Calculated Young's modulus, elastic constant C11, lattice parameter a and elastic constant C13 for crystals of the WC type that contain nitrogen

I calculated the Young's modulus, elastic constant C11, lattice parameter a and elastic constant C13 for 6 crystals of the WC type that contain nitrogen with PET-OMAD-S, using UPET, and put the results in the table below.

| crystal | Young's modulus (GPa) | C11 (GPa) | a (Å) | C13 (GPa) |
|---|---|---|---|---|
| VN | 605.07 | 618.03 | 2.71 | 128.4 |
| MoN | 328.23 | 490.09 | 2.84 | 259.3 |
| TaN | 494.09 | 566.47 | 2.93 | 161.2 |
| NbN | 463.45 | 512.33 | 2.94 | 155.7 |
| HfN | 343.82 | 447.45 | 3.06 | 112.7 |
| ZrN | 287.93 | 378.07 | 3.10 | 116.8 |

Going up in lattice parameter a, the elastic constant C11 mostly goes down: a larger lattice parameter a tends to come with a lower elastic constant C11. One exception is TaN compared with MoN: the lattice parameter a of TaN is larger (2.93 Å against 2.84 Å), but its elastic constant C11 is higher, at 566.47 GPa against 490.09 GPa. ZrN has the largest lattice parameter a in the table (3.10 Å), and VN has the smallest lattice parameter a (2.71 Å). The series VN 2.71 Å, NbN 2.94 Å, TaN 2.93 Å swaps one element for the next one down its group, and the lattice parameter a goes up at some steps and down at others.